### Calculated change in volume per atom and distance to the site's neighbours for point defects in crystals that contain tellurium

The table lists 12 point defects in crystals that contain tellurium with their change in volume per atom and distance to the site's neighbours. All values were calculated with PBEsol in the unnamed plane-wave code.

```
crystal        crystal structure                                                             defect  change in volume (%)  mean distance to neighbours (Å)
Cu2HgSiTe4                 I-42m                                         Ag-doped, cell of 32 atoms                 1.451                           2.7014
In3CuP2Te2                 P-4m2                                          S-doped, cell of 32 atoms                 0.902                           2.6431
MnCdTeSe                      Cm                                         Cl-doped, cell of 32 atoms                 0.409                           2.7464
InCuTe2                    I-42d                                                              5% Bi                 0.184                           2.7228
Ga2CuAgTe2Se2                 C2                                                             10% Zn                -0.373                           2.5212
InTe                      I4/mcm  Se-doped, +1% biaxial strain in the (001) plane, cell of 32 atoms                -0.417                           2.6347
CdAg2GeTe4                 I-42m                                         Ga-doped, cell of 32 atoms                -0.428                           2.6275
CdCu2GeTe4                 I-42m                                         Ga-doped, cell of 40 atoms                -0.493                           2.6869
ZnCu2SiTe4                 I-42m                                         Fe-doped, cell of 32 atoms                -0.523                           2.5184
Mg2AlAgTe4                 I-42m                                         As-doped, cell of 40 atoms                -1.161                           2.5290
In2SnTe                    I-42d                                         Zn-doped, cell of 32 atoms                -1.678                           2.6619
Ag3BiTe4                    C2/m                                          S-doped, cell of 24 atoms                -2.799                           2.7877
```

No clear connection between the change in volume per atom and the distance to the site's neighbours can be seen here. Among these crystals, the change in volume per atom of Ag-doped Cu2HgSiTe4 is largest, namely 1.451 %. That of S-doped Ag3BiTe4 is smallest, namely -2.799 %. Consider the 6 crystals that contain copper. Their mean change in volume per atom is 0.191 %. The remaining crystals average -1.012 %.